For 6 lithium interstitials we compute the defect formation energy, maximum shift of a host atom and maximum gap near the Fermi level with rVV10, using the unnamed code, and collect the results in the table below.

```
crystal   crystal structure                                                                     defect  defect formation energy (eV)  max. shift of a host atom (Å)  max. gap near the Fermi level (eV)
GeBi2Te4                R3m                                          Li interstitial, cell of 29 atoms                        -0.750                          0.194                                0.36
Ge3As2P                C2/m                                          Li interstitial, cell of 37 atoms                        -0.511                          0.201                                0.22
SnS                    Pnma                                          Li interstitial, cell of 33 atoms                        -0.308                          0.506                                0.88
WMoSe4                P-6m2                                          Li interstitial, cell of 25 atoms                        -0.239                          0.089                                0.76
MgCl2             CdI2 type  Li interstitial, +1% biaxial strain in the (0001) plane, cell of 28 atoms                         1.240                          0.309                                4.86
MgO               rock salt                                          Li interstitial, cell of 55 atoms                         4.891                          0.238                                4.48
```

The maximum gap near the Fermi level and the defect formation energy largely move together: where the maximum gap near the Fermi level is larger, the defect formation energy is usually higher too. The Li interstitial in GeBi2Te4 and the Li interstitial in Ge3As2P depart from the trend. With a maximum gap near the Fermi level of 0.36 eV, the Li interstitial in GeBi2Te4 exceeds the Li interstitial in Ge3As2P (0.22 eV), yet the defect formation energy of the Li interstitial in GeBi2Te4, -0.750 eV, is lower than that of the Li interstitial in Ge3As2P, -0.511 eV. For the maximum gap near the Fermi level, the Li interstitial in MgCl2 marks the upper end of the table at 4.86 eV, and the Li interstitial in Ge3As2P marks the lower end at 0.22 eV.

The defects are neutral, and their energies refer to atoms exchanged with the pure elements.